## A table of calculated density and volume per atom for crystals that contain zinc

For 13 crystals that contain zinc, the density and volume per atom were computed at the PBE level with the unnamed code. The values are given in the table. The mean atomic mass was not a result of the calculations but followed from the chemical formula.

```
crystal	density (g/cm³)	mean atomic mass (u)	volume per atom (Å³)
ZnBi3 (Cu3Au type)	9.9	173.08	28.93
Zn2Pb (P-3m1)	8.4	112.65	22.20
ZnCd3Te2 (P-3m1)	5.8	109.63	31.37
Zn2Be5Cd2HgTe10 (Cm)	5.6	93.86	27.62
Zn3In4O (P-3m1)	6.9	83.93	20.11
ZnCd3Se2S2 (Fmm2)	5.0	78.08	26.18
Zn3Br2 (P-3m1)	4.7	71.19	25.08
Zr3ZnN2 (P6/mmm)	6.4	61.18	15.94
Zn4SeS3 (P-43m)	4.3	54.58	20.97
Zn2CdO3 (P3m1)	5.9	48.53	13.70
ZnO (R-3m)	6.7	40.69	10.14
MgZn7O8 (Cm)	5.1	38.12	12.31
Mg4Zn3Be5S12 (P1)	2.7	30.13	18.51
```

The volume per atom tended to rise with the mean atomic mass. The tendency did not hold for Zn2Pb compared with Zn2Be5Cd2HgTe10: with a higher mean atomic mass (112.65 u against 93.86 u), Zn2Pb had a smaller volume per atom, 22.20 Å³ against 27.62 Å³.

For the 4 crystals that contain oxygen, the mean volume per atom came to 14.06 Å³. For the remaining crystals it came to 24.09 Å³. Of the crystals listed, ZnCd3Te2 had the largest volume per atom (31.37 Å³) and ZnO the smallest (10.14 Å³).

The calculations did not show that all of the crystals can be prepared. Some of them exist only on paper.